Below, the band gap on the k-point mesh and maximum atomic spin moment are listed for 11 crystals that contain lithium. These values were obtained from calculations with PBE+U in VASP 6.6.1. Gaps under 0.1 eV are given as zero.

| crystal | gap on the k-point mesh (eV) | max. spin moment of an atom (μB) |
|---|---|---|
| Li3Ti4Cr2O13 (C2/m) | 0.00 | 2.64 |
| Li5Mn2Ni5O12 (C2) | 0.00 | 3.21 |
| Li3Ni4CuO8 (C2/m) | 0.00 | 1.72 |
| NaLiMn3O7 (Fmmm) | 0.95 | 3.14 |
| Li2MnCdF7 (Imma) | 1.28 | 3.82 |
| Li3Mn2InO6 (C2/m) | 1.66 | 3.85 |
| LiZnCoF6 (P4_2nm) | 1.82 | 3.27 |
| LiMnSn2F11 (C2/m) | 2.10 | 4.67 |
| BaLiVF6 (P-31c) | 2.61 | 1.89 |
| LiNiOF (P4/nmm) | 2.64 | 1.80 |
| LiCrSiO4 (Pnma) | 2.70 | 2.95 |

Of all crystals listed, LiMnSn2F11 has the largest maximum atomic spin moment, at 4.67 μB, and Li3Ni4CuO8 the smallest, at 1.72 μB. In this table, the maximum atomic spin moment does not follow the band gap on the k-point mesh in any clear way. Averaged over the 5 crystals that contain manganese, the maximum atomic spin moment comes to 3.74 μB. The other crystals give a mean of 2.38 μB. It should be kept in mind that these calculations do not establish whether every crystal listed can be made. Some are known only on paper.